Mean nearest-neighbour distance, minimum direct gap and effective electron mass across crystals of space group I4/mmm

Here you will find 12 crystals of space group I4/mmm, each with its mean nearest-neighbour distance, minimum direct gap and effective electron mass as calculated in VASP at the PBEsol level.

```
crystal        mean nearest-neighbour distance (Å)  minimum direct gap (eV)  electron mass (mₑ)
Na2BeO2                                       1.80                      2.5               0.426
Lu2ZnO4                                       2.00                      2.8               0.327
Na2Li3F5                                      2.00                      7.0               0.783
SrLi2Ta2O7                                    2.03                      2.5               0.411
Mg3Cd2O5                                      2.16                      2.1               0.226
Sr3Sn2O7                                      2.16                      2.6               0.325
ZrHf2O6                                       2.18                      3.6               0.900
Zr2Pb3O7                                      2.19                      2.0               0.401
Ba4ZrTiSn2O12                                 2.20                      2.1               0.307
Bi2SeO2                                       2.50                      1.4               0.159
Ca5Se4O                                       2.68                      1.7               0.444
Cs2SnBr4Cl2                                   2.82                      1.4               0.404
```

The mean nearest-neighbour distance mostly falls as the minimum direct gap rises. It does not hold for ZrHf2O6 and Na2BeO2. Here the crystal with the larger minimum direct gap, ZrHf2O6 (3.6 eV against 2.5 eV), is also the one whose mean nearest-neighbour distance is larger (2.18 Å against 1.80 Å).